Table of mean nearest-neighbour distance and elastic constant C11: crystals of space group P-3m1

Using UPET 0.3.1 at the PET-OMat-S level, I obtained the mean nearest-neighbour distance and elastic constant C11 of 13 crystals of space group P-3m1, as listed below. I obtained the mean atomic mass from the formula of each crystal, not from the calculations.

| crystal | mean nearest-neighbour distance (Å) | mean atomic mass (u) | C11 (GPa) |
|---|---|---|---|
| Cs2MnNiI6 | 3.065 | 114 | 16 |
| In3Ag5 | 2.967 | 110 | 80 |
| Hf3Al2W3C4 | 2.293 | 99 | 337 |
| MgTl2C2 | 2.385 | 91 | 106 |
| Zr2InSe3 | 2.840 | 89 | 80 |
| Gd2O3 | 2.325 | 72 | 225 |
| NaCu4Se4 | 2.476 | 66 | 82 |
| Mg3As2 | 2.687 | 45 | 98 |
| Mn2CdSnO6 | 1.993 | 44 | 181 |
| YNbBe2Si2 | 2.382 | 43 | 291 |
| MnCrP2 | 2.316 | 42 | 189 |
| LuScAl2O6 | 1.934 | 37 | 290 |
| Al2PN | 2.214 | 25 | 172 |

The elastic constant C11 ranges from 16 GPa for Cs2MnNiI6 up to 337 GPa for Hf3Al2W3C4. The mean nearest-neighbour distance and the elastic constant C11 tend to move in opposite directions: where the mean nearest-neighbour distance is larger, the elastic constant C11 is mostly lower. I note an exception in YNbBe2Si2 and Mn2CdSnO6: YNbBe2Si2 has the larger mean nearest-neighbour distance (2.382 Å, against 1.993 Å for Mn2CdSnO6), while its elastic constant C11 of 291 GPa is higher than the 181 GPa of Mn2CdSnO6. Averaged over the 3 crystals that contain aluminium, the elastic constant C11 is 266 GPa. The remaining crystals average 135 GPa. For Hf3Al2W3C4 the mean nearest-neighbour distance is 2.293 Å, for MnCrP2 it is 2.316 Å, nearly the same value. The elastic constant C11, in contrast, is 337 GPa for Hf3Al2W3C4 and 189 GPa for MnCrP2.